Results for crystals of space group R-3m: mean nearest-neighbour distance, maximum zone-centre phonon frequency without LO shift and elastic constant C12

Calculated mean nearest-neighbour distance, maximum zone-centre phonon frequency without LO shift and elastic constant C12 for 8 crystals of space group R-3m are tabulated here. Method: SevenNet-0+D3(BJ), program: SevenNet.

```
crystal     mean nearest-neighbour distance (Å)  max. phonon at Γ, no LO shift (cm⁻¹)  C12 (GPa)
Sb2Te3                                     3.03                                168.06       31.1
KNa4AuSb2                                  3.00                                184.56       21.9
Sb2Se3                                     2.83                                187.95       31.4
Sb2S3                                      2.70                                298.86       36.9
CsNaF2                                     2.59                                264.75       23.6
Y6ScInN8                                   2.39                                565.86      109.1
Zr3Hf2O10                                  2.19                                608.13      157.8
Y4Zr3HfO14                                 2.14                                784.09      111.8
```

Crystals with a higher elastic constant C12 mostly have a higher maximum zone-centre phonon frequency without LO shift. Sb2Te3 and KNa4AuSb2 run against this: Sb2Te3 has the higher elastic constant C12 (31.1 GPa against 21.9 GPa), yet its maximum zone-centre phonon frequency without LO shift is lower, 168.06 cm⁻¹ against 184.56 cm⁻¹. Of the entries, 4 contain antimony. Their elastic constant C12 averages 30.3 GPa, that of the others 100.6 GPa. Along Sb2S3 36.9 GPa, Sb2Se3 31.4 GPa, Sb2Te3 31.1 GPa, one element moves down its group and the elastic constant C12 falls at each step. The elastic constant C12 ranges from 21.9 GPa for KNa4AuSb2 to 157.8 GPa for Zr3Hf2O10.